For 8 crystals of space group Pmm2 that contain nitrogen, the mean nearest-neighbour distance and band gap were computed at the GFN1-xTB level with tblite. The values are given in the table. Unlike the other columns, the mean atomic mass was derived from the formula rather than calculated.

| crystal | mean nearest-neighbour distance (Å) | mean atomic mass (u) | band gap (eV) |
|---|---|---|---|
| B4As3N | 1.8293 | 35 | 1.15 |
| B4P3N | 1.7953 | 19 | 1.87 |
| B4AsN3 | 1.6400 | 20 | 2.38 |
| AlB7P4N4 | 1.6095 | 18 | 0.37 |
| B2PN | 1.5679 | 17 | 0.69 |
| AlB3PN3 | 1.5612 | 17 | 0.68 |
| B8AsPN6 | 1.5333 | 17 | 0.00 |
| B3SbN4 | 1.4588 | 26 | 0.00 |

Across the table, the mean nearest-neighbour distance and the band gap mostly increased together. Against this tendency, the mean nearest-neighbour distance of B4As3N (1.8293 Å) exceeded that of B4AsN3 (1.6400 Å), while the band gap of B4As3N, at 1.15 eV, was smaller than that of B4AsN3, at 2.38 eV.